# Films that contain antimony, mean nearest-neighbour distance and band gap

This table holds calculated mean nearest-neighbour distance and band gap for 13 films that contain antimony. The method was PBEsol, and the program was VASP.

```
crystal,crystal structure,film,mean nearest-neighbour distance (Å),band gap (eV)
Li2NbSbO6(010),Amm2,6.6 Å,1.878,2.27
Al2SbP(11-20),R3m,4.1 Å,2.386,1.80
AlIn2Sb2N(11-20),P3m1,4.1 Å,2.316,1.52
In5Sb3As2(11-20),R3m,4.5 Å,2.690,1.19
Al2Ga3Sb4As(010),Cm,8.6 Å,2.567,0.63
AlSb(110),–,"13 Å, Sb at the surface",2.661,0.57
InSb(100),I-4m2,11.6 Å,3.013,0.00
SnSb(100),I-4m2,11.9 Å,2.934,0.00
AlGaInSb3(010),Imm2,6.7 Å,2.698,0.00
SrCu2Sb2(100),P4/nmm,9.0 Å,2.706,0.00
LiLaSb2(100),P4/nmm,8.7 Å,2.840,0.00
Al2GaInSb4(010),Cm,6.6 Å,2.679,0.00
GaInSb2(010),Cm,11.4 Å,2.871,0.00
```

The mean nearest-neighbour distance is largest for InSb(100) and smallest for Li2NbSbO6(010). Broadly, band gap falls as mean nearest-neighbour distance rises. In5Sb3As2(11-20) and AlSb(110) go against this tendency. The mean nearest-neighbour distance of In5Sb3As2(11-20) is 2.690 Å and that of AlSb(110) is 2.661 Å, but the band gap of In5Sb3As2(11-20), 1.19 eV, is larger than that of AlSb(110), 0.57 eV. For In5Sb3As2(11-20) and SrCu2Sb2(100) the mean nearest-neighbour distances are nearly equal, 2.690 Å and 2.706 Å, while the band gaps differ clearly, 1.19 eV and 0.00 eV.